## Survey of crystals of space group Imm2 that contain germanium with respect to formation energy, density and lattice parameter a

For 11 crystals of space group Imm2 that contain germanium, the formation energy, density and lattice parameter a were calculated with AM05 using SIESTA 5.4.2. The results are collected in the following table. The mean atomic mass is obtained from the composition and does not depend on the calculations.

```
crystal      formation energy (eV/atom)  density (g/cm³)   a (Å)  mean atomic mass (u)
SiGe                              0.023             3.86  3.9474                 50.36
Li2GeSe3                         -0.759             3.71  3.9680                 53.90
Ta2V2Si7Ge                       -0.495             7.42  4.5230                 61.08
Ta2Mo2Si7Ge                      -0.535             8.14  4.5741                 68.59
Cu2GeSe3                         -0.134             5.46  4.0550                 72.77
Ge2SnTeS2                        -0.227             5.27  4.0191                 75.95
Ta2W2Si7Ge                       -0.475             9.87  4.5791                 83.23
Sc2GeTe3Se                       -0.912             5.52  5.7279                 89.19
GeSb2Te3Se                       -0.037             6.01  5.9288                111.13
Au2GeSe3                          0.080             7.63  4.3242                117.25
GeBi2Te3Se                       -0.092             6.98  6.0435                136.05
```

There is a general tendency for the lattice parameter a to be larger in crystals with a higher mean atomic mass. Not every pair follows the trend, however. Ge2SnTeS2 has a higher mean atomic mass than Ta2V2Si7Ge, with 75.95 u compared with 61.08 u, but its lattice parameter a of 4.0191 Å is smaller than the 4.5230 Å of Ta2V2Si7Ge. Another exception is found for Au2GeSe3 and Ta2W2Si7Ge. Although Au2GeSe3 has the higher mean atomic mass, at 117.25 u against 83.23 u, its lattice parameter a of 4.3242 Å is smaller than the 4.5791 Å obtained for Ta2W2Si7Ge. Of the crystals in the table, GeBi2Te3Se has the largest lattice parameter a at 6.0435 Å, and SiGe the smallest at 3.9474 Å. Averaged over the 4 crystals that contain tellurium, the lattice parameter a is 5.4298 Å. For the others, the average is 4.2815 Å.